## Table of formation energy, density, density of states near the Fermi level and mean nearest-neighbour distance: crystals that contain cadmium

For 16 crystals that contain cadmium, the formation energy, density, density of states near the Fermi level and mean nearest-neighbour distance were calculated with LDA using VASP, and the table gives the results.

```
crystal        structure  formation energy (eV/atom)  density (g/cm³)  DOS within 0.2 eV of the Fermi level (states/eV per atom)  mean nearest-neighbour distance (Å)
LiCdAu2Pd4          Pmmm                       −0.25            12.99                                                      0.411                                2.716
CdBi2             I4/mmm                        0.13            10.88                                                      0.573                                3.252
LiGaCdPt           F-43m                       −0.53            10.58                                                      0.285                                2.695
Cd4Pt               Ccce                       −0.01             9.62                                                      0.390                                2.700
CdSiBi2            P-4m2                        0.27             8.77                                                      0.481                                2.923
Cd5Te3Se2           R-3m                       −0.32             7.50                                                      0.336                                2.871
Zr4CdSnC2          P-6m2                       −0.75             7.41                                                      0.488                                2.478
SrCdCuO3            Imm2                       −1.73             6.79                                                      0.123                                2.043
Cd2Si       antifluorite                        0.21             6.70                                                      0.230                                2.730
MgCd4Te2S3          I4mm                       −0.57             6.18                                                      0.135                                2.627
CdPbPF             P-6m2                       −0.64             6.09                                                      0.281                                2.456
CaCdSb             P-62m                       −0.59             5.91                                                      0.508                                3.006
ZnCdPF             P-6m2                       −0.92             5.34                                                      0.097                                2.330
NaCdSi            P4/nmm                        0.08             4.19                                                      0.377                                2.807
MgSc4Al2Cd          R-3m                       −0.36             3.94                                                      0.721                                2.918
Mg2Cd       antifluorite                        0.01             3.77                                                      0.478                                2.845
```

At 0.721 states/eV per atom, the density of states near the Fermi level of MgSc4Al2Cd is the highest in the set, and at 0.097 states/eV per atom, that of ZnCdPF is the lowest. Where the mean nearest-neighbour distance is larger, the density of states near the Fermi level is usually higher too. The tendency fails for Cd5Te3Se2 and Zr4CdSnC2. Although Cd5Te3Se2 has the larger mean nearest-neighbour distance, 2.871 Å against 2.478 Å, its density of states near the Fermi level of 0.336 states/eV per atom is lower than the 0.488 states/eV per atom of Zr4CdSnC2.